We consider here 16 crystals of space group P3m1 that contain iridium, whose c-axis product of resistivity and mean free path, lattice parameter a, basal-plane Drude plasma energy and basal-plane phonon-limited resistivity at 300 K were computed with PBEsol in the unnamed code and are listed in the table that follows.

```
crystal    c-axis product of resistivity and mean free path (×10⁻¹⁶ Ω m²)   a (Å)  basal-plane Drude plasma energy (eV)  basal-plane phonon-limited resistivity at 300 K (μΩ cm)
Al3CuIr                                                             27.45  4.1730                                  5.56                                                        7
Al3NiIrRu                                                           14.56  4.1687                                  4.62                                                        9
Al2RhIr                                                             22.29  2.8072                                  6.72                                                       12
AlCuAgIr                                                            11.56  2.7850                                  6.37                                                       11
AlCuIr                                                              12.01  2.7583                                  5.90                                                       17
Ag2RhIr                                                             14.03  2.7461                                  6.15                                                       11
AgIrRuMo                                                            14.68  2.7381                                  6.83                                                       12
AlCuIrRu                                                            11.93  2.7307                                  4.82                                                       26
Pt2RhIr                                                              7.31  2.7255                                  7.34                                                       11
AgRhIr2                                                              8.11  2.7203                                  7.74                                                        8
CuAgIrRu                                                            13.71  2.7017                                  6.69                                                       12
CuAgRhIr                                                            10.44  2.6991                                  6.01                                                       12
CuPtIrRu                                                             8.68  2.6958                                  6.93                                                       12
NiIrRu2                                                              6.61  2.6777                                  7.00                                                        9
Cu2AgIr                                                             12.00  2.6719                                  7.34                                                        9
Cu2RhIr                                                              8.69  2.6471                                  6.07                                                       12
```

The lattice parameter a is largest for Al3CuIr, with 4.1730 Å, and smallest for Cu2RhIr, with 2.6471 Å. Taken as a whole, the table shows the lattice parameter a increasing with the c-axis product of resistivity and mean free path, albeit not in every case.

Compare Cu2AgIr with Pt2RhIr: the c-axis product of resistivity and mean free path is larger for Cu2AgIr (12.00 ×10⁻¹⁶ Ω m², against 7.31 ×10⁻¹⁶ Ω m²), whereas the lattice parameter a is smaller (2.6719 Å, against 2.7255 Å). A similar departure is seen for CuAgIrRu relative to AlCuAgIr: with a c-axis product of resistivity and mean free path of 13.71 ×10⁻¹⁶ Ω m² against 11.56 ×10⁻¹⁶ Ω m², CuAgIrRu has the larger value, and yet its lattice parameter a is smaller, 2.7017 Å compared with 2.7850 Å for AlCuAgIr.